This table collects calculated density of states near the Fermi level, work function and surface energy for 6 films that contain tungsten. The method throughout is r2SCAN, and the program is VASP.

```
crystal	crystal structure	film	DOS within 0.2 eV of the Fermi level (states/eV per atom)	work function (eV)	surface energy (J/m²)
WGe2(101)	I4/mmm	9.2 Å	0.388	4.875	1.535
Ta5RuW4(110)	P4/mmm	6.8 Å	0.964	4.836	3.147
W2B(101)	I4/mcm	7.2 Å	0.510	4.299	3.470
VWN2(100)	Imm2	9.8 Å	0.417	4.560	2.770
VWSi4(010)	Cmmm	15.6 Å	0.486	4.411	2.440
Ti5Ru4W(110)	P4/mmm	8.6 Å	0.832	4.636	2.818
```

- Broadly, the density of states near the Fermi level follows the surface energy: a higher surface energy mostly goes with a higher density of states near the Fermi level.
- One exception is W2B(101). Its surface energy is higher than that of Ta5RuW4(110) (3.470 J/m² against 3.147 J/m²), yet its density of states near the Fermi level is lower (0.510 states/eV per atom against 0.964 states/eV per atom).
- Although the surface energy of VWN2(100) (2.770 J/m²) is close to that of Ti5Ru4W(110) (2.818 J/m²), their densities of states near the Fermi level are well apart, at 0.417 states/eV per atom and 0.832 states/eV per atom.